On the effective electron mass and lattice parameter a of crystals of space group I-4

Below are the effective electron mass and lattice parameter a of 11 crystals of space group I-4. All values were calculated with LDA in GPAW 26.7.0.

| crystal | electron mass (mₑ) | a (Å) |
|---|---|---|
| Ga4SbAsP2 | 0.1 | 5.6391 |
| SrHfTiPbO6 | 0.8 | 5.5669 |
| MgZnGaAgS4 | 0.2 | 5.5395 |
| BPSe4 | 0.7 | 5.5171 |
| Ga2HgS4 | 0.2 | 5.4426 |
| BaMo2PbO8 | 1.2 | 5.4368 |
| ZnAlBS4 | 0.7 | 5.2432 |
| ZnAlInS4 | 0.2 | 5.2021 |
| ZnGa2S4 | 0.2 | 5.1965 |
| SiGeO4 | 0.5 | 4.8990 |
| GaPO4 | 0.6 | 4.8345 |

The smallest effective electron mass in the table belonged to Ga4SbAsP2 (0.1 mₑ), the largest to BaMo2PbO8 (1.2 mₑ). In this set, the lattice parameter a did not follow the effective electron mass in any recognisable pattern. The mean effective electron mass was 0.8 mₑ for the 4 crystals that contain oxygen, against 0.3 mₑ for the rest. These results did not establish that all the crystals can be made, and some of them exist only on paper.